## Results for films that contain lead: surface energy and band gap

I ran PBE calculations in GPAW for 12 films that contain lead, and the table gives the resulting surface energy and band gap.

<table>
<tr><th>crystal</th><th>crystal structure</th><th>film</th><th>surface energy (J/m²)</th><th>band gap (eV)</th></tr>
<tr><td>CsPbI3(010)</td><td>Pnma</td><td>9.8 Å</td><td>0.112</td><td>2.778</td></tr>
<tr><td>Cs2PbCl6(111)</td><td>Fm-3m</td><td>6.3 Å</td><td>0.052</td><td>1.665</td></tr>
<tr><td>PbSe(110)</td><td>rock salt</td><td>8.7 Å</td><td>0.341</td><td>1.140</td></tr>
<tr><td>SnPb2TeS2(11-20)</td><td>P3m1</td><td>8.7 Å</td><td>0.183</td><td>0.967</td></tr>
<tr><td>SnPbTe2(11-20)</td><td>R-3m</td><td>4.6 Å</td><td>0.157</td><td>0.910</td></tr>
<tr><td>PbTe(110)</td><td>rock salt</td><td>11.6 Å</td><td>0.340</td><td>0.351</td></tr>
<tr><td>MgPb3(11-20)</td><td>P-6m2</td><td>3.5 Å</td><td>0.410</td><td>0.000</td></tr>
<tr><td>CdPtPb(100)</td><td>P4/nmm</td><td>7.1 Å</td><td>0.529</td><td>0.000</td></tr>
<tr><td>MgPb(110)</td><td>P4/mmm</td><td>13.1 Å</td><td>0.437</td><td>0.000</td></tr>
<tr><td>AgPb(110)</td><td>CsCl type</td><td>10.3 Å</td><td>0.408</td><td>0.000</td></tr>
<tr><td>Cd2CuAuPb2(110)</td><td>F222</td><td>9.5 Å</td><td>0.439</td><td>0.000</td></tr>
<tr><td>CaZrGa2Pb2(010)</td><td>Amm2</td><td>6.5 Å</td><td>0.754</td><td>0.000</td></tr>
</table>

Cs2PbCl6(111) shows the lowest surface energy (0.052 J/m²), and CaZrGa2Pb2(010) the highest (0.754 J/m²). Crystals with a higher surface energy tend to have a smaller band gap, although the trend is not strict. This does not hold for PbSe(110) and SnPbTe2(11-20). Although the surface energy of PbSe(110) is higher (0.341 J/m² compared with 0.157 J/m²), its band gap is larger (1.140 eV compared with 0.910 eV).